**Crystals of space group C2/m: volume per atom, bulk modulus and Debye temperature**

The table lists the volume per atom, bulk modulus and Debye temperature of 12 crystals of space group C2/m. All values were calculated with PBEsol in the unnamed code. Calculations of this kind do not show whether all of these crystals can be made. Some of them exist only on paper.

```
crystal	volume per atom (Å³)	bulk modulus (GPa)	elastic Debye temperature (K)
ZrTa4C5	11.24	321.4	613.1
Zn2CdC3N6	11.27	113.4	392.0
AlGa2Au3O6	11.65	180.4	371.0
Ca2Ti2MnO8	11.80	137.3	561.0
Ni2Pt2W	13.24	285.6	361.9
V2NiS4	14.04	120.0	518.1
ThHf2O6	14.32	144.3	361.8
Hf2Nb4C3	14.42	202.1	443.7
In2Ag3BiO6	15.69	113.9	254.8
Si4Sn	22.51	79.1	446.1
Rb2CuAuO2	25.15	20.8	138.6
In2ICl	31.48	20.4	134.8
```

Top of the range in volume per atom: In2ICl, 31.48 Å³. Bottom: ZrTa4C5, 11.24 Å³. A higher bulk modulus usually goes with a smaller volume per atom in this table. The trend fails for Hf2Nb4C3 against Zn2CdC3N6. Bulk modulus: 202.1 GPa and 113.4 GPa. Volume per atom: 14.42 Å³ and 11.27 Å³. The volume per atom of Hf2Nb4C3 is larger despite the higher bulk modulus.